The table lists 7 crystals of space group P6/mmm that contain copper. For each one it gives the elastic constant C13, lattice parameter a, shear modulus and Poisson's ratio. All values were calculated with PET-OMat-S in UPET.

```
crystal   C13 (GPa)  a (Å)  shear modulus (GPa)  Poisson's ratio
MgCu2          47.6   4.24                   32           0.3229
LuCu5          81.9   4.96                   45           0.3277
LaCu3Pt2       86.5   5.27                   47           0.3343
LaCu3Sn2       58.3   5.81                   26           0.3440
ThCu2          73.7   4.37                   25           0.3773
LiCu2          26.1   4.21                   18           0.3990
LaCu2          46.2   4.35                   15           0.3991
```

LaCu3Sn2 has the largest lattice parameter a in the table, at 5.81 Å. LiCu2 has the smallest, at 4.21 Å. In most cases, the crystal with the higher elastic constant C13 also has the larger lattice parameter a. Not every crystal fits. LuCu5 has a higher elastic constant C13 than LaCu3Sn2, 81.9 GPa against 58.3 GPa. Yet its lattice parameter a is smaller, 4.96 Å against 5.81 Å. 3 crystals in the table contain lanthanum. Their mean lattice parameter a is 5.14 Å. For the rest, it is 4.45 Å.